Calculated values (PBE, SIESTA) of the density of states near the Fermi level and work function for 10 films that contain titanium follow. The crystal structures were relaxed beforehand with PBEsol.

| crystal | crystal structure | film | DOS within 0.2 eV of the Fermi level (states/eV per atom) | work function (eV) |
|---|---|---|---|---|
| TiCoCu2(110) | P4mm | 4.3 Å | 0.63 | 4.34 |
| TiPdSi2(100) | Pmn2_1 | 3.9 Å | 0.61 | 4.36 |
| TiAg2Au(110) | P4/mmm | 4.8 Å | 0.71 | 4.04 |
| TiAl(010) | C2/m | 4.4 Å | 0.91 | 3.21 |
| TiNiSi(010) | Pnma | 5.4 Å | 1.27 | 4.21 |
| TiIrO4(010) | Cmmm | 6.4 Å | 0.61 | 5.91 |
| TiAl2Ni3(11-20) | P-3m1 | 4.1 Å | 0.70 | 4.30 |
| Ti2O3(0001) | R-3c | 7.0 Å | 1.23 | 2.50 |
| TiNbGe2(010) | Cmmm | 4.7 Å | 0.70 | 3.47 |
| Ti2NiPtSi2(010) | P2_1/m | 7.4 Å | 0.82 | 4.29 |

Of all entries, TiIrO4(010) has the largest work function, at 5.91 eV, and Ti2O3(0001) the smallest, at 2.50 eV. The tendency is clear but not strict: a higher density of states near the Fermi level usually means a smaller work function. An exception: Ti2NiPtSi2(010), with density of states near the Fermi level 0.82 states/eV per atom, has a work function of 4.29 eV, while TiNbGe2(010), with density of states near the Fermi level 0.70 states/eV per atom, has 3.47 eV. So Ti2NiPtSi2(010) has the higher density of states near the Fermi level, but its work function is larger.